### Computed Debye temperature and Young's modulus of crystals that contain oxygen

We calculated the Debye temperature and Young's modulus of 7 crystals that contain oxygen with PBEsol. The runs were done in VASP. The table below collects the results. The mean atomic mass column requires no calculation. The formula alone determines it.

| crystal | structure | elastic Debye temperature (K) | Young's modulus (GPa) | mean atomic mass (u) |
|---|---|---|---|---|
| BaSn2PbO6 | Pmm2 | 439.45 | 206.99 | 67.79 |
| HfGeO4 | P2_1/c | 560.73 | 289.07 | 52.52 |
| GeSnO4 | Pmmm | 583.03 | 253.80 | 42.56 |
| BaVO3 | cubic perovskite | 617.86 | 298.95 | 47.25 |
| Ti2AlCuO6 | R3 | 643.62 | 216.89 | 28.23 |
| Mg4ZnO5 | I4/mmm | 803.69 | 277.32 | 24.26 |
| CaMg3O4 | Pm-3m | 828.77 | 255.29 | 22.12 |

In most cases, the crystals with a higher mean atomic mass have a lower Debye temperature. BaVO3 and GeSnO4 run against this trend. BaVO3 has the higher mean atomic mass (47.25 u against 42.56 u). Yet its Debye temperature is higher (617.86 K against 583.03 K). At 828.77 K, CaMg3O4 shows the highest Debye temperature of the set. BaSn2PbO6 shows the lowest, with 439.45 K.